Table of density, mean nearest-neighbour distance, formation energy and maximum zone-centre phonon frequency without LO shift for crystals that contain nickel

The table lists the density, mean nearest-neighbour distance, formation energy and maximum zone-centre phonon frequency without LO shift of 12 crystals that contain nickel, calculated with PET-OMat-S in UPET.

```
crystal      structure  density (g/cm³)  mean nearest-neighbour distance (Å)  formation energy (eV/atom)  max. phonon at Γ, no LO shift (cm⁻¹)
ZrNi6Si4         P-6m2              6.8                                2.322                       -0.67                                 416.7
NiPt2IrSi4          Pm             10.9                                2.394                       -0.64                                 446.2
Al4NiCu2Pt        Pmm2              7.6                                2.558                       -0.50                                 328.3
Ni3PdPt2Si2         Pm             11.7                                2.388                       -0.47                                 366.6
Al3Ni3Ru2         Pmm2              7.6                                2.493                       -0.40                                 381.8
BaNi2GeSn         I4mm              6.7                                2.625                       -0.40                                 240.4
TiNi            P4/mmm              6.5                                2.602                       -0.36                                 203.0
LaNi2SnPb         I4mm              8.9                                2.710                       -0.35                                 224.4
InNi2Sb         Pmn2_1              8.7                                2.565                       -0.14                                 221.9
NiAgSn2          P-3m1              8.2                                2.657                       -0.11                                 208.7
MnFeNi9Pd         Amm2              9.0                                2.487                       -0.06                                 277.7
GaNi2Ru        Heusler              9.6                                2.530                        0.00                                 199.4
```

Of all entries, GaNi2Ru has the highest formation energy, at 0.00 eV/atom. ZrNi6Si4 has the lowest, at -0.67 eV/atom. A higher maximum zone-centre phonon frequency without LO shift generally goes with a lower formation energy. The trend does not hold for MnFeNi9Pd against TiNi. Although MnFeNi9Pd has a higher maximum zone-centre phonon frequency without LO shift, 277.7 cm⁻¹ compared with 203.0 cm⁻¹, its formation energy of -0.06 eV/atom is higher than the -0.36 eV/atom of TiNi. Dividing the table by whether the crystals contain silicon gives 3 crystals with a mean formation energy of -0.59 eV/atom and a remainder with a mean of -0.26 eV/atom. With almost equal maximum zone-centre phonon frequencies without LO shift, 203.0 cm⁻¹ for TiNi and 199.4 cm⁻¹ for GaNi2Ru, the two crystals still differ markedly in formation energy: -0.36 eV/atom against 0.00 eV/atom.

Whether each of these crystals can be synthesised is not established by such calculations. Some of them exist only on paper.